Listed below are 18 crystals of three elements with their density and volume per atom, as calculated with CHGNet 0.3.0 in the chgnet package. The mean atomic mass came from the formula alone and needed no calculation.

```
crystal   structure  density (g/cm³)  volume per atom (Å³)  mean atomic mass (u)
GaInAs2        R-3m              6.3                 22.13                    84
GaCuSe2       I-42d              5.4                 22.54                    73
Ga3As2N       I-4m2              5.4                 19.28                    62
In6TeO12        R-3              6.9                 12.79                    53
ZnSnN2       Pna2_1              6.3                 13.91                    53
ZrCuSi2      P4/nmm              5.6                 15.51                    53
Ce2ZrO6        Immm              6.7                 12.84                    52
SrSnO3         Pnma              6.1                 13.77                    51
HfTiO4         Pmmm              6.9                 11.72                    48
SrZrO3          R3m              5.1                 14.90                    45
La2SO6         C2/c              5.4                 13.93                    45
Al3InP4         R3m              3.0                 21.97                    40
Ti3WO8         C2/m              5.7                 11.09                    38
MnNi2O3       P-3m1              6.1                 10.07                    37
Ca2Cu3O5       Immm              5.0                 11.55                    35
CaTiO3       I4/mcm              3.9                 11.52                    27
ZnAl2O4      spinel              4.5                  9.76                    26
MgTi2O5        Cmcm              3.6                 11.69                    25
```

No crystal in the table exceeded GaCuSe2 in volume per atom, which came to 22.54 Å³, and none fell below ZnAl2O4, at 9.76 Å³. The crystals with the higher mean atomic mass generally also had the larger volume per atom. An exception was In6TeO12: its mean atomic mass of 53 u was higher than the 40 u of Al3InP4, yet its volume per atom, 12.79 Å³, was smaller than that of Al3InP4, 21.97 Å³. The tendency did not hold for MnNi2O3 and MgTi2O5 either. Of the two, MnNi2O3 had the higher mean atomic mass (37 u, against 25 u for MgTi2O5), and yet the volume per atom of MnNi2O3, 10.07 Å³, was smaller than the 11.69 Å³ of MgTi2O5. Divided into the 3 crystals that contain gallium and the remaining ones, the table gave mean values of volume per atom of 21.32 Å³ and 13.13 Å³.